### Calculated Young's modulus, volume per atom and elastic constant C12 for crystals of space group I4/mmm

The values in the following table are Young's modulus, volume per atom and elastic constant C12 for 7 crystals of space group I4/mmm, all computed with PET-OMAD-S in UPET 0.3.1.

```json
[
  {"crystal": "In2CuSn2", "Young's modulus (GPa)": 16.2, "volume per atom (Å³)": 22.7, "C12 (GPa)": 42},
  {"crystal": "NbAl3", "Young's modulus (GPa)": 205.1, "volume per atom (Å³)": 15.7, "C12 (GPa)": 105},
  {"crystal": "Zr2TiC3", "Young's modulus (GPa)": 371.2, "volume per atom (Å³)": 11.9, "C12 (GPa)": 156},
  {"crystal": "Zr2HfC3", "Young's modulus (GPa)": 360.4, "volume per atom (Å³)": 12.6, "C12 (GPa)": 176},
  {"crystal": "Ca4As2O", "Young's modulus (GPa)": 103.3, "volume per atom (Å³)": 22.1, "C12 (GPa)": 26},
  {"crystal": "V4W3", "Young's modulus (GPa)": 148.3, "volume per atom (Å³)": 14.1, "C12 (GPa)": 167},
  {"crystal": "Al3InN4", "Young's modulus (GPa)": 379.0, "volume per atom (Å³)": 9.5, "C12 (GPa)": 160}
]
```

There is a tendency for the Young's modulus to go down as the volume per atom goes up, with some exceptions. For NbAl3 and V4W3 the order is different: NbAl3 has the larger volume per atom (15.7 Å³ versus 14.1 Å³), while its Young's modulus (205.1 GPa) is higher than that of V4W3 (148.3 GPa).